# Elastic constant C13, shear modulus and elastic constant C11: crystals that contain sulfur

This table holds calculated elastic constant C13, shear modulus and elastic constant C11 for 8 crystals that contain sulfur. The method is PBE, and the program is GPAW 26.7.0. Mean atomic mass is given for reference. It is determined by the formula, not computed.

```
crystal  structure  C13 (GPa)  mean atomic mass (u)  shear modulus (GPa)  C11 (GPa)
Cd2TeS         R3m       26.6                 96.12                 14.9         64
Cd3Se2S      I-4m2       40.1                 87.87                 16.2         73
MgZnSeS        R3m       33.8                 50.18                 22.2         94
Zr2SN2    P6_3/mmc       96.4                 48.50                 72.6        265
NaNbS2    P6_3/mmc       35.8                 45.00                 49.2        163
LiGaS2        P3m1       17.8                 35.20                 17.5         79
Al4P2S3      P-6m2       35.3                 29.56                 22.5        156
MgS       wurtzite       40.0                 28.18                 19.5         85
```

The shear modulus ranges from 14.9 GPa for Cd2TeS up to 72.6 GPa for Zr2SN2. The order by shear modulus and the order by elastic constant C11 are identical, row for row.